Here we have 9 single layers that contain selenium, and for each one the in-plane Young's modulus and effective electron mass were calculated with PBEsol, using GPAW 26.7.0.

```
crystal,in-plane Young's modulus (N/m),electron mass (mₑ)
PbBi2Se4,81.67,0.108
Sb2TeSe2,60.71,0.113
InSbTeSe2,55.77,0.250
GaInSe2,59.14,0.154
Bi2Se3,62.04,0.137
SnSeS,65.47,0.330
BiSbTeSe2,58.05,0.101
BiSbTe2Se,55.82,0.093
BiSbSe3,64.71,0.108
```

If you run down the column, SnSeS has the largest effective electron mass at 0.330 mₑ, and BiSbTe2Se has the smallest at 0.093 mₑ. As far as this table goes, the effective electron mass and the in-plane Young's modulus have no clear connection. Of the crystals here, 5 contain bismuth. Their mean effective electron mass is 0.109 mₑ, against 0.212 mₑ for the others.